### Crystals that contain zinc: effective hole mass and volume per atom

For 9 crystals that contain zinc, effective hole mass and volume per atom were computed at the PBE level with VASP, as listed below.

```
crystal     structure  hole mass (mₑ)  volume per atom (Å³)
Mg2Zn2GeO5        R3m           3.927                 13.09
MgZnSi4O10       Amm2           3.183                  9.84
V2ZnO6             C2           2.197                 14.34
Mg3ZnCd2O6       C2/m           1.481                 11.11
Y3ZnTlAs4       P-43m           0.782                 32.78
MgZn3S4            Cm           0.520                 20.93
Zn3HgS4            Cm           0.358                 21.76
Mg3Zn5Te8          Pm           0.352                 32.85
MgZn3HgTe5        R3m           0.160                 31.91
```

- Mg3Zn5Te8 has the largest volume per atom in the table, 32.85 Å³, and MgZnSi4O10 the smallest, 9.84 Å³.
- As a rule, the entries with larger volumes per atom show smaller effective hole masses.
- Compare Y3ZnTlAs4 with Zn3HgS4: volume per atom 32.78 Å³ and 21.76 Å³, effective hole mass 0.782 mₑ and 0.358 mₑ. Here the larger volume per atom comes with the larger effective hole mass.
- Averaged over the 4 crystals that contain oxygen, the volume per atom is 12.09 Å³. The remaining entries average 28.05 Å³.